Minimum optical phonon frequency, transverse speed of sound and Young's modulus of crystals of four elements

Here we have calculated the minimum optical phonon frequency, transverse speed of sound and Young's modulus for 11 crystals of four elements, using PET-MAD-S 1.6 as the method and UPET 0.3.1 as the program, and collected the results in a table.

| crystal | structure | min. optical phonon at Γ (cm⁻¹) | transverse speed of sound (km/s) | Young's modulus (GPa) |
|---|---|---|---|---|
| Nb2Mo2Si7Ge | P4mm | 105 | 5.022 | 366 |
| Na2Mg2CS | P4mm | 69 | 3.595 | 68 |
| BaCaW2O8 | I-4 | 67 | 2.179 | 79 |
| ZrTa5CN5 | P3m1 | 65 | 3.616 | 435 |
| Ba2CdSe2F2 | P-4m2 | 61 | 2.131 | 64 |
| ZnH8Br2N4 | C2/m | 47 | 2.084 | 34 |
| SrCa3Zn2As4 | Amm2 | 46 | 1.966 | 38 |
| BaLaAuSi3 | Amm2 | 40 | 2.385 | 93 |
| Zn3HgTe2Se2 | P3m1 | 25 | 1.860 | 56 |
| MgCu7Se2S6 | P3m1 | 23 | 2.026 | 53 |
| SnPb5Se3S3 | Cm | 14 | 1.797 | 62 |

There is a clear trend between the minimum optical phonon frequency and the transverse speed of sound. On the whole, the crystals with a higher minimum optical phonon frequency also show a higher transverse speed of sound. We should not expect the rule to hold for every pair. For Ba2CdSe2F2 and BaLaAuSi3, the minimum optical phonon frequency values are 61 cm⁻¹ and 40 cm⁻¹, so Ba2CdSe2F2 has the higher one, but the transverse speed of sound values are 2.131 km/s and 2.385 km/s, and the transverse speed of sound of Ba2CdSe2F2 is lower. Of all the crystals listed, Nb2Mo2Si7Ge has the highest minimum optical phonon frequency (105 cm⁻¹) and SnPb5Se3S3 the lowest (14 cm⁻¹).